Table of band gaps across crystals of space group P4/nmm

For 7 crystals of space group P4/nmm we calculated the band gaps with PBEsol, using FLEUR MaX-R8.1. The results are collected in the table below. Before these calculations, all structures had been relaxed with PBE. The mean atomic mass follows from the formula, so it does not depend on the method used.

| crystal | band gap (eV) | mean atomic mass (u) |
|---|---|---|
| YClO | 4.99 | 47 |
| CaHCl | 3.76 | 26 |
| SrHCl | 3.85 | 41 |
| TaVN | 0.00 | 82 |
| Nb2CN | 0.00 | 53 |
| BaHCl | 3.31 | 58 |
| TiBrCl | 0.67 | 54 |

For CaHCl 3.76 eV, SrHCl 3.85 eV, BaHCl 3.31 eV, where only one element changes down a group of the periodic table, the band gap is not monotonic. Sorting by mean atomic mass and by band gap gives broadly opposite orders, since crystals with a higher mean atomic mass tend to have a smaller band gap.

YClO and CaHCl go against this tendency. The mean atomic mass of YClO (47 u) is higher than that of CaHCl (26 u), yet its band gap (4.99 eV) is larger than the band gap of CaHCl (3.76 eV). For the 3 crystals that contain hydrogen, the mean band gap comes to 3.64 eV. For all others it comes to 1.42 eV.